# Calculated density and lattice parameter a of crystals with the half-Heusler structure

For this screening we calculated the density and lattice parameter a of 10 crystals with the half-Heusler structure using PET-MAD-S 1.6 as implemented in UPET, and the results are collected in the table. Mean atomic masses are included for reference. They come from the formulas, not from the calculations.

\begin{tabular}{lrrr}
\hline
crystal & density (g/cm³) & mean atomic mass (u) & a (Å) \\
\hline
SrHF & 3.69 & 36 & 5.79 \\
CaTlBi & 7.19 & 151 & 7.48 \\
LiScSn & 4.51 & 57 & 6.31 \\
CaHF & 2.51 & 20 & 5.42 \\
LiCdAs & 5.24 & 65 & 6.27 \\
MgAgSb & 6.11 & 85 & 6.51 \\
KInSn & 4.49 & 91 & 7.39 \\
MgHF & 2.57 & 15 & 4.86 \\
BaHF & 4.34 & 52 & 6.22 \\
LiAlGe & 3.32 & 36 & 5.97 \\
\hline
\end{tabular}

Crystals with a higher mean atomic mass mostly have a larger lattice parameter a as well, though the trend is not strict. An exception to this trend shows up with LiCdAs and LiScSn. Although LiCdAs has the higher mean atomic mass of the two (65 u against 57 u), its lattice parameter a is smaller, at 6.27 Å against 6.31 Å.

A clean group trend shows up in MgHF 4.86 Å, CaHF 5.42 Å, SrHF 5.79 Å, BaHF 6.22 Å. As one element moves down its group, the lattice parameter a goes up each time. The 4 crystals that contain fluorine have a mean lattice parameter a of 5.57 Å, compared with 6.65 Å for the rest. Among these crystals, CaTlBi has the largest lattice parameter a, at 7.48 Å, while MgHF has the smallest lattice parameter a, at 4.86 Å.